Calculated density and lattice parameter a of crystals of space group F-43m that contain sulfur

This page collects calculated density and lattice parameter a for 15 crystals of space group F-43m that contain sulfur. The calculations used PBE as implemented in VASP 6.6.1.

| crystal | density (g/cm³) | a (Å) |
|---|---|---|
| VMoS4 | 5.198 | 7.059 |
| HfS4 | 5.076 | 7.377 |
| HfSeS4 | 6.235 | 7.435 |
| WTeS4 | 7.062 | 7.450 |
| PtSeS4 | 6.248 | 7.534 |
| NbInS4 | 5.042 | 7.620 |
| ScPbS4 | 5.312 | 7.806 |
| Ge5S | 5.488 | 7.820 |
| Zr2BeS4 | 2.761 | 9.162 |
| Li5BiS | 2.329 | 9.230 |
| MgBPS4 | 1.600 | 9.319 |
| La2AgS4 | 3.825 | 9.627 |
| Hf3S5 | 4.069 | 10.433 |
| In2SiS5 | 2.415 | 10.476 |
| Sb3S5 | 2.953 | 10.573 |

The density mostly runs against the lattice parameter a. A crystal whose lattice parameter a is larger usually has a lower density. An exception appears with PtSeS4, whose lattice parameter a of 7.534 Å exceeds that of VMoS4 (7.059 Å). Its density, 6.248 g/cm³, is nevertheless higher than that of VMoS4, 5.198 g/cm³.

A further case is Sb3S5 against MgBPS4: lattice parameter a of 10.573 Å for Sb3S5 and 9.319 Å for MgBPS4, so Sb3S5 has the larger lattice parameter a, whereas the density of Sb3S5 is higher (2.953 g/cm³ against 1.600 g/cm³). Sb3S5 has the largest lattice parameter a, at 10.573 Å. VMoS4 has the smallest, at 7.059 Å.